For 15 crystals of space group P4/mmm, we worked out the volume per atom and density. The method was WC, and the program was Quantum ESPRESSO 7.5. The table shows the values. The mean atomic mass is not a calculated result. It follows from the formula.

```
crystal,volume per atom (Å³),mean atomic mass (u),density (g/cm³)
Pt3Ir,14.90,194,21.67
AuPd,15.85,152,15.89
NbRh,15.43,98,10.54
NiCu,10.79,61,9.40
ZrNbPb2O6,13.75,69,8.38
BaZr2PbO6,14.48,62,7.14
TiNbC2,10.55,41,6.48
HfTeF2,23.40,86,6.10
NbMoSi4,13.99,50,5.96
GaAlN2,8.94,31,5.79
ScGaN2,10.48,36,5.65
NaLaZr2O6,13.79,44,5.30
MgZnO2,9.60,30,5.26
Al2SbAs,20.87,63,4.99
Al3Cu,14.70,36,4.08
```

Of all the crystals, Pt3Ir has the highest density (21.67 g/cm³). Al3Cu has the lowest density (4.08 g/cm³). The density and the mean atomic mass tend to rise together. A crystal with a higher density usually has a higher mean atomic mass too.

TiNbC2 does not fit the trend when compared with Al2SbAs. It has the higher density of the two (6.48 g/cm³ and 4.99 g/cm³). However, its mean atomic mass is lower (41 u and 63 u). Al2SbAs has heavier atoms than TiNbC2, but it is less dense. The reason is that its atoms take up more room. The volume per atom is 20.87 Å³ for Al2SbAs and 10.55 Å³ for TiNbC2. NiCu and HfTeF2 are also an exception. NiCu has the higher density (9.40 g/cm³ against 6.10 g/cm³), but its mean atomic mass is lower (61 u against 86 u). Heavier atoms do not make HfTeF2 denser than NiCu. Its atoms take up more room, with 23.40 Å³ per atom against 10.79 Å³. So its density is lower.